# Crystals that contain silicon: volume per atom and formation energy

We ran rev-vdW-DF2 in CP2K on 8 crystals that contain silicon. What came out is the volume per atom and formation energy you see in the table.

| crystal | structure | volume per atom (Å³) | formation energy (eV/atom) |
|---|---|---|---|
| SiH2S | P4/mmm | 12.359 | 0.15 |
| SiC | R3m | 10.441 | -0.26 |
| W2Mo2Si7Ge | P4mm | 13.906 | -0.26 |
| NbRuSi | half-Heusler | 17.236 | -0.27 |
| Ta2Mo2Si7Ge | P4mm | 14.439 | -0.32 |
| Ta2Ru3MoSi3 | Amm2 | 14.501 | -0.48 |
| Pt2Si | I4/mmm | 15.698 | -0.61 |
| SiSnS2F2 | Pmn2_1 | 20.869 | -1.45 |

Which crystal has the largest volume per atom? That's SiSnS2F2, at 20.869 Å³. The smallest belongs to SiC, at 10.441 Å³. Put the volume per atom next to the formation energy. Mostly, when one goes up, the other goes down. But look at NbRuSi and Ta2Ru3MoSi3. NbRuSi has the larger volume per atom, 17.236 Å³ against 14.501 Å³. Yet its formation energy is higher: -0.27 eV/atom against -0.48 eV/atom.